# Point defects in crystals that contain gallium: defect formation energy and maximum shift of a host atom

The defect formation energy and maximum shift of a host atom of 10 point defects in crystals that contain gallium were calculated with MACE-MPA-0, using MACE 0.3.16, and are collected in the table.

```
crystal     crystal structure                                                                       defect  defect formation energy (eV)  max. shift of a host atom (Å)
Al3Ga2BN6                P31m                                          Al-on-Ga antisite, cell of 36 atoms                        -1.749                           0.06
AlGaSbAs                 P3m1  As-on-Sb antisite, −2% biaxial strain in the (0001) plane, cell of 36 atoms                        -0.729                           0.16
Ga2SbAs                   R3m                  Sb-on-Ga antisite (next to 3 As and 1 Sb), cell of 28 atoms                         1.097                           0.23
Al7GaN8                  Pmm2                                             H interstitial, cell of 33 atoms                         1.585                           0.20
Nb3Ga2                 P4/mbm                                   Nb vacancy (6-fold site), cell of 29 atoms                         1.815                           0.30
MgGa2O4                spinel                                             O interstitial, cell of 29 atoms                         1.872                           0.87
Al2GaIn3P6              P-4m2                                            Al interstitial, cell of 25 atoms                         2.355                           0.46
GaSb              zinc blende                                                 Sb vacancy, cell of 31 atoms                         2.379                           0.64
Al3Ga4As7                 R3m                                   Ga vacancy (site 4 of 4), cell of 41 atoms                         3.025                           0.29
Al3Ga2InN6               P3m1                                            In interstitial, cell of 37 atoms                         6.170                           1.43
```

There is a general tendency for the defect formation energy to increase with the maximum shift of a host atom. Compare the O interstitial in MgGa2O4 with the Ga vacancy in Al3Ga4As7: the maximum shift of a host atom is 0.87 Å and 0.29 Å respectively, so the O interstitial in MgGa2O4 has the larger maximum shift of a host atom, yet its defect formation energy is lower (1.872 eV against 3.025 eV). The In interstitial in Al3Ga2InN6 has the highest defect formation energy in the table (6.170 eV) and the Al-on-Ga antisite in Al3Ga2BN6 the lowest (-1.749 eV). Defect energies here are for neutral defects, with atoms exchanged with the pure elements.